### Calculated minimum direct gap and mean nearest-neighbour distance for sheets that contain sulfur

Calculated minimum direct gap and mean nearest-neighbour distance for 9 sheets that contain sulfur (PBEsol, VASP 6.6.1).

```
crystal     minimum direct gap (eV)  mean nearest-neighbour distance (Å)
HfSn2Se5S                       0.9                               2.6256
Sr3SO6                          2.6                               1.8835
PtS2                            1.9                               2.3750
Al3GaIn2S9                      1.7                               2.3516
SnSO4                           4.4                               1.6002
ZnAl2S4                         1.7                               2.2567
Zr2HfS6                         1.2                               2.5358
CdSnP2S6                        2.1                               2.1851
HfSnS4                          1.0                               2.5367
```

Range of minimum direct gap: from 0.9 eV for HfSn2Se5S up to 4.4 eV for SnSO4. Most crystals with a larger mean nearest-neighbour distance have a smaller minimum direct gap, but the trend is not strict. Compare PtS2 with ZnAl2S4: PtS2 has the larger mean nearest-neighbour distance (2.3750 Å against 2.2567 Å) but the larger minimum direct gap (1.9 eV against 1.7 eV). Split by whether they contain hafnium: 3 crystals do, with a mean minimum direct gap of 1.0 eV, and the rest average 2.4 eV.